Crystals that contain tin: volume per atom and net spin moment per atom

The table lists 13 crystals that contain tin with their volume per atom and net spin moment per atom. All values were calculated with PBE+U in VASP.

```
crystal	structure	volume per atom (Å³)	net moment per atom (μB)
Li3Ni4SnO8	P-1	9.51	0.1
LiNiSn2O6	C2/c	12.75	0.1
La3V5SnO14	C2	14.13	0.1
MnAg2Sn2F14	C2/m	15.17	0.3
Mn6SnO8	Immm	15.43	1.2
SrMnSn2O7	Ama2	16.24	0.3
SrMnSnO4	P2_12_12_1	16.49	0.0
MnSnF4	C2/c	17.87	0.0
Ba2NiSn2O7	P1	18.66	0.2
CsNiSnO4	P2_1	20.07	0.0
GdNiSn	Pnma	20.99	0.0
Eu2Rh3Sn5	Cmc2_1	22.54	1.4
Gd5Ge2Sn2	Cmce	27.50	4.1
```

For these crystals, the net spin moment per atom and the volume per atom do not seem to be related. The mean volume per atom is 15.41 Å³ for the 8 crystals that contain oxygen, and 20.81 Å³ for the rest.